## Table of maximum shift of a host atom, density of states near the Fermi level, outward shift of the neighbours and defect formation energy for strontium vacancies

The table below lists the maximum shift of a host atom, density of states near the Fermi level, outward shift of the neighbours and defect formation energy of 7 strontium vacancies, calculated with PBE in Quantum ESPRESSO.

| crystal | crystal structure | defect | max. shift of a host atom (Å) | DOS within 0.4 eV of the Fermi level (states/eV per atom) | mean outward shift of neighbours (Å) | defect formation energy (eV) |
|---|---|---|---|---|---|---|
| Sr3Mg2Zr3 | P-4m2 | Sr vacancy (14-fold site), cell of 31 atoms | 0.50 | 1.296 | -0.043 | 0.40 |
| SrPd2 | cubic Laves | Sr vacancy, cell of 23 atoms | 0.49 | 0.451 | -0.066 | -0.23 |
| SrCu5 | P6/mmm | Sr vacancy, +3% biaxial strain in the (0001) plane, cell of 35 atoms | 0.28 | 0.375 | -0.016 | 2.44 |
| SrCaCu2O4 | I4/mmm | Sr vacancy, cell of 31 atoms | 0.25 | 0.370 | 0.077 | 7.06 |
| SrPtSi | P2_13 | Sr vacancy, cell of 23 atoms | 0.14 | 0.353 | -0.020 | 3.06 |
| SrAl4 | I4/mmm | Sr vacancy, cell of 24 atoms | 0.06 | 0.285 | -0.017 | 2.61 |
| Sr3Ti2NbO9 | P4/mmm | Sr vacancy (site 2 of 2), cell of 29 atoms | 0.13 | 0.002 | 0.064 | 3.72 |

In terms of defect formation energy, the extremes are the Sr vacancy in SrCaCu2O4 (7.06 eV) and the Sr vacancy in SrPd2 (-0.23 eV). As a rule, though not in every case, the defect formation energy is higher where the outward shift of the neighbours is larger. For the Sr vacancy in SrCu5 and the Sr vacancy in SrPtSi the pattern is reversed: the Sr vacancy in SrCu5 has the larger outward shift of the neighbours (-0.016 Å vs -0.020 Å) but the lower defect formation energy (2.44 eV vs 3.06 eV).

Defect energies are given for neutral defects, with atoms exchanged with the pure elements.